# Table of crystals that contain iron with minimum optical phonon frequency, maximum zone-centre phonon frequency without LO shift, net spin moment per atom and degree of spin polarisation near the Fermi level

What follows is a table of 7 crystals that contain iron. The minimum optical phonon frequency, maximum zone-centre phonon frequency without LO shift, net spin moment per atom and degree of spin polarisation near the Fermi level in it were calculated at the PBEsol level with the unnamed code.

```
crystal              min. optical phonon at Γ (cm⁻¹)  max. phonon at Γ, no LO shift (cm⁻¹)  net moment per atom (μB)  degree of spin polarisation (%)
Mg3Fe3As4 (P-43m)                              81.77                                   306                       0.4                            36.99
Lu2FeCoC2 (Pmmm)                              100.06                                   872                       0.2                            22.66
Al3Fe4 (I4/mmm)                               132.04                                   378                       1.1                            20.27
Fe4Co3Rh (P4/mmm)                             132.40                                   302                       2.2                            60.97
ZrFe2 (cubic Laves)                           167.31                                   347                       1.0                            14.93
MnFePdSi (F-43m)                              213.49                                   274                       1.2                            56.90
GaFe2Co (F-43m)                               218.62                                   272                       1.2                            34.34
```

In this set, Fe4Co3Rh has the largest net spin moment per atom, 2.2 μB, and Lu2FeCoC2 the smallest, 0.2 μB. There is a general tendency for the maximum zone-centre phonon frequency without LO shift to be lower when the net spin moment per atom is larger, but it is a tendency, not a strict rule. For Al3Fe4 and Mg3Fe3As4, the net spin moment per atom is 1.1 μB and 0.4 μB, and the maximum zone-centre phonon frequency without LO shift is 378 cm⁻¹ and 306 cm⁻¹. Here the crystal with the larger net spin moment per atom has the higher maximum zone-centre phonon frequency without LO shift, against the tendency.